Computed density, band gap and lattice parameter a for crystals of space group Cmmm

Below are 11 crystals of space group Cmmm. The columns give their density, band gap and lattice parameter a. These values come from PBE+U calculations in VASP 6.6.1. The mean atomic mass does not come from the calculations. The formula fixes it.

\begin{tabular}{lrrrr}
\hline
crystal & mean atomic mass (u) & density (g/cm³) & band gap (eV) & a (Å) \\
\hline
MgFeF4 & 26 & 3.6 & 3.280 & 6.695 \\
CaCdF4 & 38 & 3.9 & 4.444 & 7.344 \\
TiSi3O8 & 22 & 4.1 & 2.310 & 6.077 \\
MgCdF4 & 35 & 4.3 & 4.083 & 7.052 \\
BeCdF4 & 33 & 4.7 & 3.675 & 6.434 \\
Si3SnO8 & 28 & 5.0 & 3.053 & 6.093 \\
ZnCdF4 & 42 & 5.2 & 3.391 & 6.983 \\
W2MoO9 & 51 & 5.5 & 0.375 & 7.454 \\
HfTiS2O2 & 54 & 5.6 & 0.000 & 6.757 \\
WSi3O8 & 33 & 6.1 & 0.000 & 6.021 \\
TiWO4 & 49 & 7.3 & 0.000 & 6.695 \\
\hline
\end{tabular}

Only one element differs along BeCdF4 3.675 eV, MgCdF4 4.083 eV, CaCdF4 4.444 eV. It moves down the periodic table within its group. The band gap goes up each time. The band gap mostly falls as the density grows. A few crystals may break this pattern. MgCdF4 and MgFeF4 go against this tendency. MgCdF4 has the higher density, 4.3 g/cm³ against 3.6 g/cm³. Yet its band gap is larger, 4.083 eV against 3.280 eV. Consider the 3 crystals that contain tungsten. On average their band gap is 0.125 eV. The other crystals average 3.030 eV.